For 11 crystals that contain gold the table gives volume per atom, density of states near the Fermi level and density. The numbers were calculated with LDA, run in SIESTA.

| crystal | structure | volume per atom (Å³) | DOS within 0.2 eV of the Fermi level (states/eV per atom) | density (g/cm³) |
|---|---|---|---|---|
| ScAu2 | cubic Laves | 18.5 | 1.32 | 13.14 |
| Mn2AuPd | Heusler | 14.6 | 0.67 | 11.75 |
| AuSb4 | C2/c | 26.3 | 0.45 | 8.63 |
| Au2PdSn | Heusler | 17.1 | 0.45 | 14.99 |
| CuAuPd4Sn2 | Amm2 | 15.5 | 0.41 | 12.33 |
| InAu2Sn2Pb | R3m | 24.6 | 0.35 | 10.70 |
| AuSb2 | fluorite | 25.7 | 0.32 | 9.50 |
| SrAu2Si2 | I4/mmm | 19.1 | 0.30 | 9.37 |
| SrCu3AuSb2 | R3m | 19.0 | 0.30 | 8.97 |
| AgAu2 | Immm | 16.6 | 0.25 | 16.75 |
| AlCuAu2 | I-4m2 | 14.6 | 0.23 | 13.74 |

Density and volume per atom roughly move against each other: where the density is higher, the volume per atom is mostly smaller. Au2PdSn breaks this: its density is higher than that of Mn2AuPd, 14.99 g/cm³ against 11.75 g/cm³, yet its volume per atom is larger, 17.1 Å³ against 14.6 Å³. Why is Au2PdSn denser than Mn2AuPd when its atoms take up more room? Density is mean atomic mass over volume per atom. The mean atomic mass of Au2PdSn is 154.8 u, against 103.3 u for Mn2AuPd, and that more than makes up for the larger volume. The density spans from AuSb4, at 8.63 g/cm³, to AgAu2, at 16.75 g/cm³. The density barely separates AuSb2 (9.50 g/cm³) from SrAu2Si2 (9.37 g/cm³). The volume per atom does: 25.7 Å³ against 19.1 Å³.

One limit of these calculations is that they do not show whether the crystals can be made. Some of them are purely on paper.